We calculated the band gaps of 7 crystals of space group Cmmm that contain indium. The method was PBEsol, and the program was ABINIT. The results are in the table. We did not calculate the mean atomic mass. We read it off the chemical formula.

| crystal | band gap (eV) | mean atomic mass (u) |
|---|---|---|
| AlIn | 0.000 | 70.90 |
| Mn2InB2 | 0.000 | 49.26 |
| NbInO4 | 2.039 | 45.29 |
| ScAlIn2N4 | 1.049 | 44.70 |
| YSc2InN4 | 0.711 | 43.71 |
| LiInF4 | 4.449 | 32.96 |
| Al7InN8 | 3.631 | 25.98 |

A higher mean atomic mass generally went with a smaller band gap. This was a tendency, not a strict rule. Compare NbInO4 with YSc2InN4. The mean atomic mass of NbInO4 was 45.29 u, that of YSc2InN4 was 43.71 u. The band gap came to 2.039 eV and 0.711 eV. So the band gap of NbInO4 was larger, against the tendency.